The table lists the lattice parameter a and elastic constant C11 of 9 crystals with the antifluorite structure, calculated with LDA in SIESTA.

```
crystal  a (Å)  C11 (GPa)
Li2O     4.525      215.2
Co2P     5.060      495.7
Li2S     5.618       91.2
Al2Ir    5.809      208.6
Ga2Pd    5.858      132.1
Ga2Pt    5.886      158.3
Li2Se    5.888       74.9
Al2Au    5.969      167.9
Mg2Sn    6.690       83.8
```

Crystals with a higher elastic constant C11 tend to have a smaller lattice parameter a. Compare Al2Au and Li2S: Al2Au has the higher elastic constant C11, 167.9 GPa against 91.2 GPa, yet its lattice parameter a of 5.969 Å is larger than the 5.618 Å found for Li2S. In this set, the elastic constant C11 is highest for Co2P (495.7 GPa) and lowest for Li2Se (74.9 GPa).